# Crystals of space group Pm and their minimum direct gaps

The table below covers 8 crystals of space group Pm. The minimum direct gaps in it were calculated with GLLB-SC, using GPAW. Before these calculations, the crystal structures had already been relaxed with PBE+D3(BJ). Unlike the other values, the mean atomic mass doesn't come from a calculation. The formula fixes it.

```
crystal      minimum direct gap (eV)  mean atomic mass (u)
W2SeS3                          1.93                    90
MoSeS                           1.68                    69
Mo4Se3S5                        1.58                    65
W3MoSe6S2                       1.55                    99
WMo3Se4S4                       1.53                    76
Sb2As2Te5Se                     0.41                   111
BiSbTe2Se                       0.30                   133
Sb2Te2Se                        0.24                   116
```

If you sort by mean atomic mass, the minimum direct gap mostly goes down, so a higher mean atomic mass tends to come with a smaller minimum direct gap. Not every crystal fits, though. W2SeS3 has a mean atomic mass of 90 u against 65 u for Mo4Se3S5, but its minimum direct gap, at 1.93 eV, is larger than the 1.58 eV of Mo4Se3S5.